# Crystals of space group Cmmm that contain oxygen compared by bulk modulus, band gap and effective hole mass

We calculated the bulk modulus, band gap and effective hole mass for 19 crystals of space group Cmmm that contain oxygen with PBE in the unnamed code, and the results are listed below. The mean atomic mass in the table is not a result of the calculations. It follows directly from the chemical formula.

| crystal | bulk modulus (GPa) | mean atomic mass (u) | band gap (eV) | hole mass (mₑ) |
|---|---|---|---|---|
| BaSrHf2O6 | 149.7 | 68 | 3.632 | 1.30 |
| SrCaZr2O6 | 145.9 | 41 | 3.275 | 1.29 |
| CaZr2PbO6 | 148.7 | 53 | 2.980 | 0.54 |
| SiGeO4 | 237.2 | 27 | 2.716 | 1.32 |
| Sc2TaNbO8 | 184.7 | 41 | 2.257 | 2.17 |
| Zr2Sn3O10 | 180.6 | 47 | 2.237 | 1.82 |
| Hf2Sn3O10 | 185.2 | 58 | 2.200 | 1.81 |
| Si2GeSnO8 | 227.0 | 31 | 2.198 | 1.39 |
| ScNbO4 | 182.6 | 34 | 2.126 | 2.16 |
| HfSiO4 | 237.2 | 45 | 1.813 | 1.80 |
| Na6AgAuO4 | 38.1 | 42 | 1.734 | 4.49 |
| Zr2TiSiO8 | 216.1 | 32 | 1.634 | 1.98 |
| Hf2SiGeO8 | 220.4 | 49 | 1.526 | 1.82 |
| HfGeO4 | 205.2 | 53 | 1.500 | 1.77 |
| ZrSiO4 | 230.7 | 31 | 1.423 | 1.81 |
| TiGeO4 | 204.3 | 31 | 1.234 | 1.78 |
| InPO4 | 194.5 | 35 | 0.783 | 1.56 |
| Ge2Sn3O10 | 183.2 | 44 | 0.683 | 1.55 |
| GeSnO4 | 188.7 | 43 | 0.669 | 1.41 |

Of all the crystals in the table, Na6AgAuO4 has the largest effective hole mass, 4.49 mₑ, and CaZr2PbO6 has the smallest, 0.54 mₑ. Knowing the band gap of a crystal here does not tell you much about its effective hole mass.

Band gaps from PBE tend to come out smaller than measured values.